This table lists 14 crystals of three elements together with their effective hole mass, band gap and formation energy, each computed with revTPSS as implemented in VASP 6.6.1.

| crystal | structure | hole mass (mₑ) | band gap (eV) | formation energy (eV/atom) |
|---|---|---|---|---|
| LiBiO3 | R-3 | 2.683 | 1.28 | -1.238 |
| Al3InO6 | R3 | 2.002 | 3.58 | -2.672 |
| HfGeO4 | P-42_1m | 1.844 | 2.48 | -2.523 |
| Sr2PbO4 | I4/mmm | 1.428 | 1.41 | -2.042 |
| TiSi3O8 | C2/m | 1.418 | 1.79 | -2.749 |
| Si3GeO8 | C2/m | 1.238 | 3.81 | -2.466 |
| Na3TaS4 | I-43m | 0.849 | 2.29 | -1.134 |
| NbCu3S4 | P-43m | 0.803 | 1.69 | -0.493 |
| La2CdS4 | spinel | 0.785 | 1.20 | -1.655 |
| VCu3S4 | P-43m | 0.736 | 1.11 | -0.504 |
| GaIn3S6 | R3 | 0.669 | 0.58 | -0.556 |
| BiSbSe3 | Cc | 0.557 | 0.36 | -0.287 |
| Al3AsP2 | P3m1 | 0.328 | 1.35 | -0.537 |
| Zn4Te3Se | P-43m | 0.211 | 1.28 | -0.412 |

The formation energy and the effective hole mass broadly move in opposite directions: where the former is higher, the latter is usually smaller. One exception is LiBiO3 relative to TiSi3O8. The formation energy is -1.238 eV/atom for LiBiO3 and -2.749 eV/atom for TiSi3O8, but the effective hole mass of LiBiO3, 2.683 mₑ, is larger than the 1.418 mₑ of TiSi3O8. The tendency is broken too by NbCu3S4 relative to GaIn3S6: despite the higher formation energy of NbCu3S4 (-0.493 eV/atom, against -0.556 eV/atom for GaIn3S6), the effective hole mass of NbCu3S4 (0.803 mₑ) is larger than that of GaIn3S6 (0.669 mₑ). The effective hole mass is largest for LiBiO3, at 2.683 mₑ, and smallest for Zn4Te3Se, at 0.211 mₑ.